This table gives calculated values of the net spin moment per atom and density of states near the Fermi level for 11 crystals that contain nickel. The calculations were carried out with r2SCAN+rVV10 in VASP 6.6.1.

| crystal | structure | net moment per atom (μB) | DOS within 0.2 eV of the Fermi level (states/eV per atom) |
|---|---|---|---|
| Ni3Pt | Cu3Au type | 0.68 | 1.242 |
| CoNi | CsCl type | 1.31 | 1.135 |
| Ni3Ru5 | Im-3m | 0.24 | 1.060 |
| FeNiSe2 | P-4m2 | 0.85 | 0.777 |
| FeNi2Pt | Pmmm | 1.24 | 0.718 |
| YNi3 | Cu3Au type | 0.12 | 0.713 |
| ZnNi3 | Cu3Au type | 0.37 | 0.695 |
| FeNi | P4/mmm | 1.75 | 0.585 |
| MnFeCo3Ni3 | P4mm | 1.73 | 0.578 |
| HfCoNiSi2 | I-4m2 | 0.24 | 0.377 |
| NbCo2Ni | P4/mmm | 0.22 | 0.327 |

The net spin moment per atom ranges from 0.12 μB for YNi3 to 1.75 μB for FeNi. The density of states near the Fermi level does not follow the net spin moment per atom in any evident way here. Grouping the table shows a difference in net spin moment per atom: a mean of 1.39 μB for the 4 crystals that contain iron, and 0.45 μB for the rest.